**Computed volume per atom, formation energy, density and band gap for crystals that contain selenium**

The entries in the table are the volume per atom, formation energy, density and band gap of 9 crystals that contain selenium, computed with r2SCAN+rVV10 in VASP.

```
crystal,volume per atom (Å³),formation energy (eV/atom),density (g/cm³),band gap (eV)
CrSe2 (Pa-3),18.9,-0.60,6.2,0.000
PtReTe2Se2 (Pm),23.2,-0.12,9.5,0.000
HfPtSe4 (C2/m),23.9,-0.91,8.0,0.177
HfMoTeSe3 (P3m1),23.9,-0.81,7.4,0.000
TiSe5 (Cmcm),24.4,-0.65,5.0,0.000
Mg4TeSe2S (I-42m),26.7,-1.39,3.2,3.052
Ti4Te7Se (Pm),27.6,-0.78,5.8,0.000
MgSn5Se6 (P4mm),27.7,-0.43,5.5,0.176
Se2C (Pbcn),29.1,0.68,3.2,2.207
```

The density and the volume per atom run roughly against each other: a higher density usually comes with a smaller volume per atom. HfPtSe4 and CrSe2 show that the rule can fail. The density is higher for HfPtSe4 (8.0 g/cm³) than for CrSe2 (6.2 g/cm³), whereas the volume per atom is larger for HfPtSe4 (23.9 Å³) than for CrSe2 (18.9 Å³). The mean atomic mass of HfPtSe4 is 114.91 u, while that of CrSe2 is 69.98 u. This difference is why HfPtSe4 ends up denser than CrSe2, despite its larger volume per atom, since density is the mean atomic mass divided by the volume per atom. A further exception is found for Ti4Te7Se and TiSe5. The density of Ti4Te7Se is higher (5.8 g/cm³ against 5.0 g/cm³), yet its volume per atom is larger (27.6 Å³ against 24.4 Å³). Why is Ti4Te7Se denser than TiSe5 when its volume per atom is larger? The mean atomic mass of Ti4Te7Se is 96.97 u, against 73.79 u for TiSe5. Because density equals the mean atomic mass divided by the volume per atom, the heavier atoms of Ti4Te7Se account for its higher density.